Using PBEsol in VASP, we computed the mean nearest-neighbour distance, Young's modulus and transverse speed of sound of 12 crystals of the Cu3Au type. The table summarizes what came out.

| crystal | mean nearest-neighbour distance (Å) | Young's modulus (GPa) | transverse speed of sound (km/s) |
|---|---|---|---|
| CoIr3 | 2.6506 | 533.6 | 3.26 |
| TiNi3 | 2.5158 | 274.7 | 3.60 |
| ZrPd3 | 2.8063 | 234.7 | 2.88 |
| Zn3Pb | 2.9927 | 19.4 | 0.87 |
| ZrCo3 | 2.6050 | 203.3 | 2.94 |
| Mg3Sn | 3.1429 | 64.7 | 2.65 |
| GaAu3 | 2.8707 | 34.7 | 0.85 |
| NaSn3 | 3.3077 | 35.2 | 1.45 |
| ThPt3 | 2.9561 | 151.8 | 1.72 |
| CoAg3 | 2.7838 | 98.9 | 1.86 |
| Ca3Pb | 3.5318 | 59.4 | 2.42 |
| FeRu3 | 2.6166 | 452.1 | 3.93 |

Of the crystals listed, CoIr3 has the highest Young's modulus (533.6 GPa) and Zn3Pb has the lowest Young's modulus (19.4 GPa). In most rows, a higher Young's modulus is paired with a higher transverse speed of sound. Treat this as a tendency, not a rule. When ThPt3 and Mg3Sn are compared, the tendency is reversed: ThPt3 has the higher Young's modulus, 151.8 GPa against 64.7 GPa, yet its transverse speed of sound is lower, 1.72 km/s against 2.65 km/s.